Crystals that contain lanthanum: calculated electron mean free path at 300 K and Young's modulus

Below are the calculated electron mean free path at 300 K and Young's modulus of 9 crystals that contain lanthanum. All values come from PBEsol calculations in the unnamed code.

| crystal | electron mean free path at 300 K (nm) | Young's modulus (GPa) |
|---|---|---|
| LaCu2 (P6/mmm) | 6.5 | 56 |
| LaMg2Ge2 (P-3m1) | 8.0 | 70 |
| La3YO (Pm-3m) | 5.2 | 83 |
| LaH2 (fluorite) | 10.5 | 84 |
| LaI (NiAs type) | 10.9 | 87 |
| La3Sb2S (P-3m1) | 7.2 | 90 |
| LaZnSi (P6_3/mmc) | 3.4 | 148 |
| LaZrN2 (R-3m) | 8.4 | 305 |
| LaHfN2 (R-3m) | 8.7 | 313 |

Among these crystals, the Young's modulus is highest for LaHfN2, at 313 GPa, and lowest for LaCu2, at 56 GPa. Within this set, knowing the electron mean free path at 300 K of a crystal says little about its Young's modulus.